## Results on volume per atom, effective hole mass and minimum direct gap for crystals of space group Cmmm

The table below lists the volume per atom, effective hole mass and minimum direct gap of 9 crystals of space group Cmmm, as calculated with PBE in CP2K.

\begin{tabular}{lrrr}
\hline
crystal & volume per atom (Å³) & hole mass (mₑ) & minimum direct gap (eV) \\
\hline
VInO4 & 11.729 & 2.0 & 0.548 \\
ScSbO4 & 12.459 & 1.7 & 1.183 \\
BiSbO4 & 15.268 & 0.7 & 1.405 \\
NbGaO4 & 11.377 & 1.8 & 1.494 \\
TiGe2SnO8 & 10.860 & 1.6 & 1.610 \\
YTaO4 & 13.376 & 2.3 & 2.764 \\
La2ScTaO7 & 14.591 & 1.5 & 2.812 \\
Y2ScTaO7 & 13.156 & 1.6 & 3.239 \\
La2YAl3O9 & 10.823 & 0.8 & 3.411 \\
\hline
\end{tabular}

Of the crystals in the table, BiSbO4 has the largest volume per atom, at 15.268 Å³, and La2YAl3O9 the smallest, at 10.823 Å³. A comparison of volume per atom and effective hole mass across the table reveals no clear trend. The 3 crystals that contain tantalum have a mean volume per atom of 13.708 Å³, compared with 12.086 Å³ for the others.